# Crystals of space group P-4m2 that contain bismuth: minimum optical phonon frequency, lattice parameter a and maximum zone-centre phonon frequency without LO shift

Here are minimum optical phonon frequency, lattice parameter a and maximum zone-centre phonon frequency without LO shift of 8 crystals of space group P-4m2 that contain bismuth. Every number comes from a PBE calculation in the unnamed plane-wave code.

| crystal | min. optical phonon at Γ (cm⁻¹) | a (Å) | max. phonon at Γ, no LO shift (cm⁻¹) |
|---|---|---|---|
| Al6BiSb5 | 38.6 | 4.4287 | 324.24 |
| AlGaBi2 | 34.7 | 4.5665 | 274.89 |
| Ga6BiSb5 | 32.6 | 4.4243 | 212.68 |
| Al2GaBiSb4 | 26.1 | 4.4833 | 302.41 |
| In6BiSb5 | 24.8 | 4.7197 | 169.80 |
| Tl6BiSb5 | 12.8 | 4.8337 | 130.04 |
| Ba3Ca3AlBiO2 | −109.6 | 5.2065 | 353.62 |
| Ba3Ca3InBiO2 | −126.4 | 5.2451 | 344.91 |

Sorting by minimum optical phonon frequency roughly reverses the order by lattice parameter a, with a higher minimum optical phonon frequency usually meaning a smaller lattice parameter a. The tendency breaks for Al6BiSb5 and Ga6BiSb5. Although the minimum optical phonon frequency of Al6BiSb5 (38.6 cm⁻¹) is higher than that of Ga6BiSb5 (32.6 cm⁻¹), the lattice parameter a of Al6BiSb5 (4.4287 Å) is larger than that of Ga6BiSb5 (4.4243 Å). Read the minus signs in the phonon frequencies as imaginary frequencies. Where they appear, the structure is not stable in the form used for the calculation.